# Point defects in crystals that contain antimony and their distance to the site's neighbours and change in volume per atom

This table collects calculated distance to the site's neighbours and change in volume per atom for 14 point defects in crystals that contain antimony, obtained with PET-OMat-S+D3(BJ) as implemented in UPET.

| crystal | crystal structure | defect | mean distance to neighbours (Å) | change in volume (%) |
|---|---|---|---|---|
| SbBr3 | R-3 | Pb-doped, cell of 32 atoms | 3.01 | 1.8 |
| Sb2TeSe2 | R3m | 14.3% I, −1% biaxial strain in the (0001) plane | 3.16 | 1.6 |
| CoSb3 | Im-3 | Ru-doped, cell of 32 atoms | 2.57 | 1.1 |
| Sb2S3 | R-3m | Bi-doped, +1.5% biaxial strain in the (0001) plane, cell of 35 atoms | 3.00 | 1.0 |
| Ga2SbP | P-4m2 | Ge-doped, cell of 32 atoms | 2.45 | 0.7 |
| Sb4Te3Se3 | Pm | 8.33% Cl | 2.94 | 0.6 |
| InSb | zinc blende | Te-doped, cell of 32 atoms | 2.95 | 0.5 |
| Ba2AgSb | Heusler | Cd-doped, cell of 32 atoms | 3.66 | 0.4 |
| AlInSbAs | P3m1 | Zn-doped, cell of 36 atoms | 2.57 | −0.2 |
| Na3Sb | P6_3/mmc | Zn-doped, cell of 24 atoms | 3.36 | −0.5 |
| SbTe | P-3m1 | S-doped, cell of 48 atoms | 3.03 | −0.8 |
| BiSb3Te6 | Cm | Ti-doped, cell of 30 atoms | 2.84 | −1.7 |
| Al2Ga4SbAs5 | P3m1 | 25% Be | 2.35 | −2.3 |
| BiSbTe2Se | Pm | 25% P | 2.72 | −7.2 |

In this set of crystals, the distance to the site's neighbours does not follow the change in volume per atom in any clear way. For change in volume per atom, the extremes are Pb-doped SbBr3 with 1.8 % and BiSbTe2Se with 25% P with −7.2 %.